The table below lists the maximum gap near the Fermi level and maximum atomic spin moment of 16 point defects in crystals that contain sodium, as calculated with HSE06 in VASP 6.6.1. The geometries were taken from an earlier relaxation carried out with r2SCAN.

```
crystal     crystal structure                                      defect  max. gap near the Fermi level (eV)  max. spin moment of an atom (μB)
BaNaZrNbO6              F-43m            O interstitial, cell of 31 atoms                               2.461                               1.3
NaHS                   P2_1/m                Na vacancy, cell of 35 atoms                               4.348                               0.1
Na3AlP2                  Ibam                                    6.25% Te                               1.674                               0.0
NaSi2N3                Cmc2_1                                    16.7% Cd                               3.025                               0.3
KNaMg2F6               P4/mmm                                     16.7% O                               5.390                               0.8
Na3P                 P6_3/mmc                  Si-doped, cell of 24 atoms                               0.369                               0.2
Na2MgC2O6                 R-3                  Ga-doped, cell of 44 atoms                               5.922                               0.2
Na6BrClO2               Fm-3m                Na vacancy, cell of 39 atoms                               2.495                               0.4
Na3AgS2                  Ibam          S-on-Ag antisite, cell of 24 atoms                               2.005                               0.3
NaBiF6                  Fm-3m                Na vacancy, cell of 31 atoms                               4.299                               0.1
Na4HgP2                  R-3m                  Sn-doped, cell of 28 atoms                               0.590                               0.4
NaIO2F2                  Cmcm                  Hg-doped, cell of 24 atoms                               2.953                               0.5
NaCrS2                   R-3m                Cr vacancy, cell of 27 atoms                               1.674                               3.1
Na4Mg4Sb3P                 Cm  Na vacancy (site 4 of 4), cell of 47 atoms                               1.016                               0.1
NaHO                        –                                25% P, sheet                               1.593                               0.4
NaHF2                  I4/mcm                Na vacancy, cell of 31 atoms                               9.025                               0.1
```

Of the crystals listed, the Na vacancy in NaHF2 has the largest maximum gap near the Fermi level (9.025 eV), while Si-doped Na3P has the smallest maximum gap near the Fermi level (0.369 eV). No clear relation between the maximum atomic spin moment and the maximum gap near the Fermi level can be seen in this table. The 4 crystals that contain fluorine have a mean maximum gap near the Fermi level of 5.417 eV, whereas the mean for the others is 2.264 eV.